# Calculated Young's modulus and elastic constant C12 of crystals that contain lithium

Calculations with PET-OMat-S in UPET 0.3.1 provided the Young's modulus and elastic constant C12 of the 18 crystals that contain lithium in the table.

| crystal | structure | Young's modulus (GPa) | C12 (GPa) |
|---|---|---|---|
| Li3Cu | Cu3Au type | 19.2 | 19.1 |
| Li2CdGeTe4 | I-42m | 30.8 | 25.1 |
| LiGaTe2 | I-42d | 36.5 | 18.7 |
| Li2InPb | Heusler | 37.9 | 23.8 |
| Li4CuAgBi2 | R3m | 39.2 | 29.5 |
| LiInCo4Se8 | F-43m | 44.7 | 60.5 |
| LiPd2Bi | P4/mmm | 46.4 | 81.8 |
| LiGaSe2 | I-42d | 47.3 | 23.4 |
| Na2LiCuS2 | P-6m2 | 59.5 | 41.4 |
| LiGaS2 | I-42d | 60.7 | 27.5 |
| LiNd2AgBi4 | P-4m2 | 64.5 | 38.8 |
| SrLiGaP2 | I-4m2 | 67.7 | 7.7 |
| LiPd2Sb | Heusler | 73.4 | 94.2 |
| LiNbO3 | R-3 | 82.9 | 92.9 |
| LiScS2 | R-3m | 85.5 | 33.0 |
| Li2VZnO4 | P-6m2 | 95.8 | 130.5 |
| LiGa2Ru | Heusler | 104.9 | 101.8 |
| LiAl2Ir | Heusler | 158.5 | 118.2 |

Among the listed crystals, the Young's modulus is highest for LiAl2Ir (158.5 GPa) and lowest for Li3Cu (19.2 GPa). The Young's modulus tends to increase with the elastic constant C12: crystals whose elastic constant C12 is higher mostly have a higher Young's modulus. Although the elastic constant C12 of Li4CuAgBi2 (29.5 GPa) is higher than that of SrLiGaP2 (7.7 GPa), the Young's modulus of Li4CuAgBi2 (39.2 GPa) is lower than that of SrLiGaP2 (67.7 GPa).